For 7 films that contain germanium, electron affinity, ionisation energy and band gap were calculated with HSE03 using VASP 6.6.1. The results are tabulated below. All structures had been relaxed with PBE before these calculations.

```
crystal	crystal structure	film	electron affinity (eV)	ionisation energy (eV)	band gap (eV)
GePbSe2(110)	P4/mmm	11.9 Å	3.5	4.74	1.227
GeSnS2(010)	Cm	7.9 Å	3.7	5.09	1.425
Sc2GeTe2Se2(100)	Imm2	5.7 Å	3.8	4.96	1.135
Ge2TeS(010)	Cm	4.0 Å	3.8	5.32	1.480
SiGeO4(001)	P2/c	4.7 Å	3.9	9.04	5.173
ZnGeP2(110)	I-42d	7.8 Å	4.5	5.67	1.192
GeO2(001)	P4_12_12	11.0 Å	5.7	9.16	3.437
```

A higher ionisation energy generally goes with a larger band gap in this set. An exception: the ionisation energy of ZnGeP2(110) is higher than that of GeSnS2(010) (5.67 eV against 5.09 eV), whereas its band gap is smaller (1.192 eV against 1.425 eV). The band gap is largest for SiGeO4(001), at 5.173 eV, and smallest for Sc2GeTe2Se2(100), at 1.135 eV.